A table of density and mean nearest-neighbour distance for crystals that contain niobium

This table lists the density and mean nearest-neighbour distance of 9 crystals that contain niobium. The values were calculated with HSEsol in the unnamed code. Unlike the other values, the mean atomic mass is not a result of the calculations. It is taken from the formula.

```
crystal,density (g/cm³),mean atomic mass (u),mean nearest-neighbour distance (Å)
HfTaNbC3 (Imm2),12.000,81.40,2.23
Nb2Ru (I4/mmm),9.926,95.63,2.73
Nb3Ge (Pm-3n),8.834,87.84,2.62
Nb4MoC2N3 (P-6m2),8.431,53.36,2.19
NbAs (I4_1md),8.241,83.91,2.59
Nb4VC2N3 (P-6m2),7.872,48.86,2.17
Nb2AlN (P6_3/mmc),6.958,56.70,2.33
NbS (NiAs type),6.941,62.48,2.49
NbSi2 (Cmcm),5.663,49.69,2.50
```

The mean nearest-neighbour distance ranges from 2.17 Å for Nb4VC2N3 to 2.73 Å for Nb2Ru. In most cases, a higher mean atomic mass goes with a larger mean nearest-neighbour distance. One exception can be seen when HfTaNbC3 is compared with NbSi2. HfTaNbC3 has the higher mean atomic mass, 81.40 u against 49.69 u. But its mean nearest-neighbour distance is smaller, 2.23 Å against 2.50 Å.